Here we have 16 crystals of space group P-1, and for each of them the Debye temperature, mean nearest-neighbour distance and shear modulus as calculated with MACE-MPA-0. The calculations were run in MACE 0.3.16.

| crystal | elastic Debye temperature (K) | mean nearest-neighbour distance (Å) | shear modulus (GPa) |
|---|---|---|---|
| ZrTa8Nb | 165 | 2.8584 | 24 |
| Y2Sc4AlInN8 | 680 | 2.2376 | 117 |
| YSc8InN10 | 769 | 2.2330 | 140 |
| Sc8AlInN10 | 803 | 2.2019 | 141 |
| ZrHf3O8 | 464 | 2.0856 | 89 |
| MgZn2CoF8 | 454 | 2.0421 | 41 |
| TiSiSn2O8 | 663 | 1.8863 | 111 |
| HfSiGeSnO8 | 619 | 1.8745 | 115 |
| Li4GeO4 | 590 | 1.8733 | 44 |
| HfSiGe2O8 | 673 | 1.8565 | 128 |
| ZrSi2GeO8 | 805 | 1.8218 | 134 |
| HfSi2GeO8 | 743 | 1.8196 | 144 |
| Li3GaMo2As2O14 | 430 | 1.8144 | 36 |
| TiSi2GeO8 | 919 | 1.8031 | 157 |
| ZnAgP2HO7 | 322 | 1.5575 | 20 |
| Ca3CdC4O12 | 445 | 1.5087 | 30 |

The highest shear modulus in the table belongs to TiSi2GeO8, at 157 GPa, and the lowest to ZnAgP2HO7, at 20 GPa. The Debye temperature and the shear modulus tend to move together. A higher Debye temperature usually comes with a higher shear modulus, but not in every case. One exception is ZrSi2GeO8 compared with HfSi2GeO8. Although the Debye temperature of ZrSi2GeO8 is higher, at 805 K against 743 K, its shear modulus of 134 GPa is lower than the 144 GPa of HfSi2GeO8. The mean shear modulus is 132 GPa for the 6 crystals that contain silicon and 68 GPa for all the others. A calculation of this kind does not establish that each crystal can be made, and some of these are known only on paper.